Density of states near the Fermi level and defect formation energy of point defects in crystals that contain lead

Listed below are 10 point defects in crystals that contain lead together with their density of states near the Fermi level and defect formation energy, as obtained from calculations with PBE in GPAW.

| crystal | crystal structure | defect | DOS within 0.4 eV of the Fermi level (states/eV per atom) | defect formation energy (eV) |
|---|---|---|---|---|
| Nb3Pb | Pm-3n | Pb-on-Nb antisite, cell of 32 atoms | 0.837 | 1.2 |
| Nb6SnPb | Pm-3 | Pb-on-Nb antisite, cell of 32 atoms | 0.831 | 1.2 |
| Ru3PbO8 | Cmmm | O interstitial, cell of 25 atoms | 0.630 | 1.5 |
| Re2PbO6 | R-3m | O vacancy (site 2 of 3), cell of 26 atoms | 0.461 | 4.8 |
| GePb3C2 | P3m1 | Pb vacancy (next to 1 C), cell of 23 atoms | 0.319 | −0.2 |
| Ge7Pb | P3m1 | Pb vacancy, cell of 31 atoms | 0.286 | 1.4 |
| SiGe2Pb | R3m | H interstitial, cell of 29 atoms | 0.226 | 0.8 |
| GePb | zinc blende | Pb-on-Ge antisite, cell of 32 atoms | 0.183 | 0.6 |
| SiGe2Pb3 | P3m1 | Ge-on-Pb antisite (next to 1 Ge and 3 Si), cell of 24 atoms | 0.181 | −0.2 |
| SiGe4SnPb2 | Amm2 | Sn-on-Pb antisite, cell of 32 atoms | 0.157 | −0.4 |

The data suggest that density of states near the Fermi level and defect formation energy are linked, in the sense that a higher defect formation energy is mostly found together with a higher density of states near the Fermi level. The trend does not hold for all pairs. The density of states near the Fermi level of the Pb-on-Nb antisite in Nb3Pb is higher than that of the O vacancy in Re2PbO6 (0.837 states/eV per atom against 0.461 states/eV per atom), but its defect formation energy is lower (1.2 eV against 4.8 eV). Another case of this kind concerns the Pb vacancy in GePb3C2 and the H interstitial in SiGe2Pb. The density of states near the Fermi level of the Pb vacancy in GePb3C2, at 0.319 states/eV per atom, is higher than the 0.226 states/eV per atom found for the H interstitial in SiGe2Pb. Nevertheless, its defect formation energy is lower, with −0.2 eV compared with 0.8 eV. Taken as a group, the 6 crystals that contain germanium have a mean density of states near the Fermi level of 0.225 states/eV per atom, against 0.690 states/eV per atom for the rest of the table. The defects are neutral, and their energies are for atoms exchanged with the pure elements.